For 15 crystals of space group P2/m that contain oxygen, the volume per atom, formation energy and density were calculated with PBEsol, using VASP, and the results are collected in the following table. Of the quantities listed, only the mean atomic mass is independent of the calculations, since it is fixed by the formula.

```
crystal,volume per atom (Å³),mean atomic mass (u),formation energy (eV/atom),density (g/cm³)
Co2PtPbO4,11.28,73.02,-0.926,10.746
HfNbW2O8,11.61,63.92,-2.442,9.144
Co2PdPbO4,11.28,61.94,-0.958,9.116
Hf3SnO8,12.32,65.18,-3.167,8.786
Co2NiPbO4,10.80,55.97,-0.902,8.604
Hf2GeSnO8,11.61,56.36,-2.665,8.059
ZrHf2TiO8,11.93,52.01,-3.452,7.237
Nb3WO8,11.48,49.21,-2.464,7.117
WGe4SnO8,13.57,51.50,-1.391,6.301
NbVMo2O8,10.72,38.65,-2.268,5.988
Ti3WO8,10.59,37.95,-2.839,5.953
HfTi3O8,10.84,37.51,-3.242,5.746
WTeO6,14.77,50.93,-1.540,5.726
Si2GeSnO8,9.27,31.29,-2.209,5.604
MgBe5B4O12,7.32,13.85,-2.447,3.141
```

Within this set, the highest density belongs to Co2PtPbO4 (10.746 g/cm³), while the lowest density is found for MgBe5B4O12 (3.141 g/cm³). The density and the mean atomic mass rise together in most cases, though not in every pair of crystals. NbVMo2O8 departs from this tendency. Its density is higher than that of WTeO6 (5.988 g/cm³ against 5.726 g/cm³), yet its mean atomic mass is lower (38.65 u against 50.93 u). The lower density of WTeO6 relative to NbVMo2O8, despite its heavier atoms, follows from its volume per atom of 14.77 Å³, compared with 10.72 Å³. Density being mean atomic mass over volume per atom, no further explanation is required.